Table of mean nearest-neighbour distance, formation energy and density for 16 crystals that contain oxygen. The calculations were done in SevenNet 0.13.0 with SevenNet-0. Mean atomic mass is worked out from the formula, not computed in the runs.

| crystal | structure | mean nearest-neighbour distance (Å) | formation energy (eV/atom) | density (g/cm³) | mean atomic mass (u) |
|---|---|---|---|---|---|
| La4SnPb3O4 | I4mm | 2.65 | -2.1823 | 7.6 | 113.33 |
| Sr3ZrHf2O9 | P4/mmm | 2.24 | -3.3392 | 6.6 | 57.00 |
| SrLa2Hf3O9 | P-3m1 | 2.24 | -3.2497 | 8.1 | 69.66 |
| LuYSc2O6 | P-6m2 | 2.11 | -3.5920 | 5.5 | 44.98 |
| La2ScAlO6 | C2/m | 2.04 | -3.4416 | 6.0 | 44.58 |
| Al2SnPbO6 | I-42m | 2.01 | -2.0105 | 7.2 | 47.59 |
| Cd2CuGeO4 | Cm | 2.00 | -0.9203 | 6.2 | 53.12 |
| Mg2Zn3O5 | Cm | 2.00 | -1.9411 | 4.4 | 32.47 |
| CaZrAl2O6 | P4/mmm | 1.99 | -2.9280 | 4.6 | 28.13 |
| Li4CuAgAu2O4 | Fmm2 | 1.98 | -1.0648 | 6.9 | 54.76 |
| LiBiO3 | R-3c | 1.97 | -1.2176 | 6.9 | 52.78 |
| TaAsO4 | Pnna | 1.87 | -2.1532 | 6.4 | 53.31 |
| Ga3NO3 | P6_3/m | 1.87 | -1.4293 | 4.8 | 38.74 |
| Zn4SiSnO8 | I-4 | 1.86 | -1.7234 | 4.9 | 38.31 |
| MgSiO3 | R-3 | 1.83 | -2.7263 | 3.7 | 20.08 |
| Si3SnO8 | R3m | 1.64 | -2.3837 | 2.3 | 27.58 |

- La4SnPb3O4 comes out with the largest mean nearest-neighbour distance, 2.65 Å. The smallest mean nearest-neighbour distance belongs to Si3SnO8, at 1.64 Å.
- There is a general tendency for a larger mean nearest-neighbour distance to come with a higher mean atomic mass.
- Compare LuYSc2O6 with Li4CuAgAu2O4: mean nearest-neighbour distance is 2.11 Å and 1.98 Å, mean atomic mass is 44.98 u and 54.76 u. So LuYSc2O6 has the larger mean nearest-neighbour distance but the lower mean atomic mass.

These results don't settle whether each crystal can be made. Some of them exist only on paper.